We calculated density and volume per atom for 10 crystals of space group C2/m with PBEsol, using VASP 6.6.1. The table gives the results. The mean atomic mass is derived from the formula rather than computed.

```
crystal,density (g/cm³),volume per atom (Å³),mean atomic mass (u)
Sc2Ga2SiO8,4.266,11.5,29.6
Zn13Co,7.870,13.7,64.9
GaInCu2O4,6.335,12.3,47.0
TaPO5,5.390,12.8,41.7
Ti2SiGe,5.478,14.9,49.1
LaTa3O9,7.511,14.0,63.5
ZrHf5N6,12.958,11.4,89.0
Ta3Nb4P7,8.633,15.5,80.8
KCO2,2.290,15.1,20.8
GaIn3Cu4O8,6.358,13.0,49.8
```

Crystals with a higher mean atomic mass mostly have a higher density. The trend does not hold for Ti2SiGe and GaInCu2O4. With 49.1 u against 47.0 u, the mean atomic mass of Ti2SiGe is higher, while its density, 5.478 g/cm³ against 6.335 g/cm³, is lower. Ti2SiGe is less dense than GaInCu2O4 because its volume per atom, 14.9 Å³, exceeds that of GaInCu2O4, 12.3 Å³, by enough to offset its heavier atoms. Of the crystals listed, 6 contain oxygen. Their mean density is 5.358 g/cm³, compared with 8.735 g/cm³ for the others. The density ranges from 2.290 g/cm³ for KCO2 to 12.958 g/cm³ for ZrHf5N6.

Some of these crystals exist only on paper, and calculations of this kind cannot show which of them can be made.